# Distance to the site's neighbours and change in volume per atom computed for a set of point defects in crystals that contain iron

What follows are 8 point defects in crystals that contain iron with their distance to the site's neighbours and change in volume per atom. Every value comes from our own CHGNet 0.3.0 calculations in the chgnet package.

```
crystal       crystal structure                                              defect  mean distance to neighbours (Å)  change in volume (%)
Fe8CN                     Fm-3m                                            6.25% Ni                           1.8845                  -0.9
Fe                          bcc                                            3.12% Zn                           2.5096                   0.5
FeCo                      P-3m1  12.5% Ni, +1.5% biaxial strain in the (0001) plane                           2.4870                   0.3
FeS2                       Pa-3                                             12.5% P                           2.2484                   0.2
Mn2Fe2CoNi11               Pmmm                          Cr-doped, cell of 32 atoms                           2.4773                  -0.2
SrFe4Sb12                  Im-3                                            12.5% Ru                           2.6603                   0.8
BaFe2S4                  P6_322                          Ni-doped, cell of 28 atoms                           2.1726                  -4.2
TiFe2Sn                 Heusler                          Sb-doped, cell of 32 atoms                           2.6026                   0.0
```

Where the change in volume per atom is larger, the distance to the site's neighbours is usually larger too. An exception to watch for is FeCo with 12.5% Ni. Its change in volume per atom of 0.3 % is above the 0.0 % of Sb-doped TiFe2Sn, and still its distance to the site's neighbours (2.4870 Å) is smaller than that of Sb-doped TiFe2Sn (2.6026 Å). Of all the entries, SrFe4Sb12 with 12.5% Ru has the largest distance to the site's neighbours, at 2.6603 Å, and Fe8CN with 6.25% Ni has the smallest, at 1.8845 Å.